**A table of minimum direct gap and effective hole mass for crystals of space group P4/mmm that contain bromine**

The minimum direct gap and effective hole mass of 9 crystals of space group P4/mmm that contain bromine fill the table below. None of these numbers is measured. VASP 6.6.1 computes them all with PBE.

\begin{tabular}{lrr}
\hline
crystal & minimum direct gap (eV) & hole mass (mₑ) \\
\hline
NaSnBr2Cl & 0.5 & 0.06 \\
CsRbSn2Br6 & 0.7 & 0.07 \\
Rb2CaSnBr6 & 1.3 & 0.15 \\
RbPbI2Br & 1.5 & 0.16 \\
CsTlIBr & 2.8 & 0.62 \\
Cs4RbI3Br2 & 3.7 & 1.29 \\
RbKIBr & 4.0 & 1.30 \\
KAgBr2 & 0.8 & 2.24 \\
KLiBr2 & 3.4 & 2.46 \\
\hline
\end{tabular}

Crystals with a larger minimum direct gap mostly have a larger effective hole mass as well. Compare CsTlIBr with KAgBr2. The minimum direct gap is larger for CsTlIBr, 2.8 eV against 0.8 eV, and still the effective hole mass of CsTlIBr is smaller: 0.62 mₑ against 2.24 mₑ.

The minimum direct gap ranges from 0.5 eV for NaSnBr2Cl up to 4.0 eV for RbKIBr. The 3 crystals that contain tin have a mean minimum direct gap of 0.8 eV, while the others average 2.7 eV.